## Calculated change in volume per atom and maximum gap near the Fermi level for oxygen-doped crystals

These 13 oxygen-doped crystals are listed with their change in volume per atom and maximum gap near the Fermi level, which we calculated with PBEsol in Quantum ESPRESSO.

| crystal | crystal structure | defect | change in volume (%) | max. gap near the Fermi level (eV) |
|---|---|---|---|---|
| Al2GaN3 | I4/mmm | O-doped, cell of 30 atoms | 1.9 | 2.50 |
| Ge3N4 | Fd-3m | O-doped, cell of 28 atoms | 1.3 | 1.66 |
| AlGa5N6 | Cm | O-doped, cell of 36 atoms | 1.2 | 1.92 |
| ScIn5N6 | R3 | O-doped, cell of 24 atoms | 0.9 | 0.23 |
| LiF | wurtzite | O-doped, cell of 36 atoms | 0.5 | 5.24 |
| RbF | rock salt | O-doped, cell of 32 atoms | 0.4 | 4.07 |
| BN | zinc blende | O-doped, cell of 54 atoms | 0.3 | 4.20 |
| Li5NCl2 | R-3m | O-doped, cell of 32 atoms | 0.2 | 2.20 |
| Sc3InN4 | R-3m | O-doped, cell of 32 atoms | -0.1 | 0.61 |
| PbF2 | fluorite | O-doped, cell of 24 atoms | -1.2 | 3.61 |
| SrSnF4 | R-3m | O-doped, cell of 24 atoms | -1.5 | 2.94 |
| AgCl | R-3m | O-doped, +2.4% biaxial strain in the (111) plane, cell of 32 atoms | -1.5 | 0.47 |
| KCl | rock salt | O-doped, cell of 32 atoms | -1.9 | 3.96 |

Looking at change in volume per atom, the range runs from -1.9 % for O-doped KCl up to 1.9 % for O-doped Al2GaN3. Plot change in volume per atom against maximum gap near the Fermi level for this set and you get a scatter without an obvious trend.